Listed here are 13 crystals of space group P3m1 together with their minimum optical phonon frequency, band gap and basal-plane lattice thermal conductivity at 300 K, each value having been calculated at the PBEsol level in VASP.

| crystal | min. optical phonon at Γ (cm⁻¹) | band gap (eV) | basal-plane lattice thermal conductivity at 300 K (W/(m K)) |
|---|---|---|---|
| AlB3N4 | 196.8 | 3.4 | 203.71 |
| GaBPN | 156.4 | 0.4 | 159.73 |
| B3SbAs2 | 97.6 | 0.6 | 383.52 |
| B3BiAs2 | 76.8 | 0.2 | 195.41 |
| Zn2BeS3 | 66.3 | 2.7 | 24.41 |
| ScIn3N4 | 65.2 | 0.6 | 64.08 |
| BeHgS2 | 58.1 | 0.8 | 3.33 |
| Mg2TeSe | 45.3 | 1.7 | 8.48 |
| AlIn3P4 | 43.8 | 1.0 | 34.01 |
| Al2In2AsP3 | 43.7 | 1.3 | 32.42 |
| Al3GaSb4 | 38.0 | 0.4 | 26.32 |
| ZnBeHgS3 | 31.1 | 0.9 | 2.96 |
| Cd3HgTe4 | 18.9 | 0.2 | 2.27 |

The basal-plane lattice thermal conductivity at 300 K is highest for B3SbAs2, with 383.52 W/(m K), and lowest for Cd3HgTe4, with 2.27 W/(m K). A higher minimum optical phonon frequency is usually accompanied by a higher basal-plane lattice thermal conductivity at 300 K in this table.

Not every pair follows the trend. Zn2BeS3, whose minimum optical phonon frequency is higher than that of AlIn3P4 (66.3 cm⁻¹ versus 43.8 cm⁻¹), has a basal-plane lattice thermal conductivity at 300 K of 24.41 W/(m K), which is lower than the 34.01 W/(m K) found for AlIn3P4. Averaged over the 4 crystals that contain boron, the basal-plane lattice thermal conductivity at 300 K is 235.59 W/(m K). For the remaining crystals the average is 22.03 W/(m K).